**Table: mean nearest-neighbour distance, density and formation energy of crystals of space group P4mm**

Below are 9 crystals of space group P4mm. Their mean nearest-neighbour distance, density and formation energy come from calculations with PBE, run in GPAW 26.7.0. The mean atomic mass follows from the formula alone. No calculation of the crystal is needed for it. With PBE, volumes tend to come out a little too large, and so densities come out a little too low.

<table>
<tr><th>crystal</th><th>mean nearest-neighbour distance (Å)</th><th>mean atomic mass (u)</th><th>density (g/cm³)</th><th>formation energy (eV/atom)</th></tr>
<tr><td>WMoO6</td><td>1.812</td><td>47.0</td><td>5.40</td><td>−2.037</td></tr>
<tr><td>Be3Pb3Se4S2</td><td>2.353</td><td>85.7</td><td>6.02</td><td>−0.263</td></tr>
<tr><td>Cu2SnAsP</td><td>2.531</td><td>70.3</td><td>5.78</td><td>0.083</td></tr>
<tr><td>Zn2GeAsP</td><td>2.532</td><td>61.9</td><td>4.96</td><td>0.095</td></tr>
<tr><td>ZnCrAlFe</td><td>2.570</td><td>50.1</td><td>6.20</td><td>0.028</td></tr>
<tr><td>ZnCrGaFe</td><td>2.584</td><td>60.7</td><td>7.47</td><td>0.088</td></tr>
<tr><td>ZnCrInFe</td><td>2.660</td><td>72.0</td><td>7.81</td><td>0.273</td></tr>
<tr><td>ZnCrTlFe</td><td>2.673</td><td>94.4</td><td>9.81</td><td>0.465</td></tr>
<tr><td>InCu4Au3Sn4</td><td>2.733</td><td>119.6</td><td>10.16</td><td>−0.055</td></tr>
</table>

The mean nearest-neighbour distance and the density tend to move together. A crystal with a larger mean nearest-neighbour distance usually has a higher density as well. The tendency does not hold everywhere. Take Zn2GeAsP and Be3Pb3Se4S2. The mean nearest-neighbour distance of Zn2GeAsP is 2.532 Å and that of Be3Pb3Se4S2 is 2.353 Å, so Zn2GeAsP has the larger mean nearest-neighbour distance. Even so, the density of Zn2GeAsP is lower than that of Be3Pb3Se4S2, 4.96 g/cm³ compared with 6.02 g/cm³.

The density rises steadily along ZnCrAlFe 6.20 g/cm³, ZnCrGaFe 7.47 g/cm³, ZnCrInFe 7.81 g/cm³, ZnCrTlFe 9.81 g/cm³. Each step replaces one element by the next one down its group. For the density, the two ends of the range are InCu4Au3Sn4 and Zn2GeAsP. InCu4Au3Sn4 sits at the top with 10.16 g/cm³, and Zn2GeAsP sits at the bottom with 4.96 g/cm³.